### Computed minimum optical phonon frequency, formation energy and longitudinal speed of sound for a set of crystals that contain tungsten

Calculations with PBEsol in the unnamed code provide the minimum optical phonon frequency, formation energy and longitudinal speed of sound of 14 crystals that contain tungsten, which are set out in the table below.

```
crystal,min. optical phonon at Γ (cm⁻¹),formation energy (eV/atom),longitudinal speed of sound (km/s)
CuIrW2 (Pmm2),86,0.004,5.071
V2W3N5 (P-6m2),79,-0.775,7.395
Ta3WMo2 (P4/mmm),71,-0.161,4.824
VWSi3Ge (P4mm),151,-0.401,7.141
TaW2CN2 (Amm2),126,-0.552,6.670
TaWSi2Ge2 (Amm2),118,-0.297,6.136
WSi3O8 (Immm),201,-2.380,9.023
WO3 (P4/nmm),-170,-2.201,6.628
Pd4W (I4/m),129,-0.133,5.171
TiW2CN2 (Cm),196,-0.883,7.585
TaWSi2C4 (P3m1),70,0.134,6.457
NbAl6W (P4/mmm),121,-0.269,6.660
HfTi2WSi4 (Pm),114,-0.638,6.212
NbW2CN2 (Amm2),131,-0.544,7.160
```

- Of all the crystals listed, WSi3O8 shows the highest longitudinal speed of sound (9.023 km/s), while the lowest longitudinal speed of sound belongs to Ta3WMo2 (4.824 km/s).
- In most cases, a crystal whose formation energy is higher than that of another has the lower longitudinal speed of sound of the two, though some pairs depart from this pattern.
- The comparison between NbW2CN2 and WO3 does not fit this picture. The formation energy of NbW2CN2 is -0.544 eV/atom, higher than the -2.201 eV/atom of WO3, but the longitudinal speed of sound of NbW2CN2 is higher, at 7.160 km/s compared with 6.628 km/s.

It should be borne in mind that the negative phonon frequencies in the table are imaginary frequencies, and that each of them indicates that the structure, as given, is not a stable one.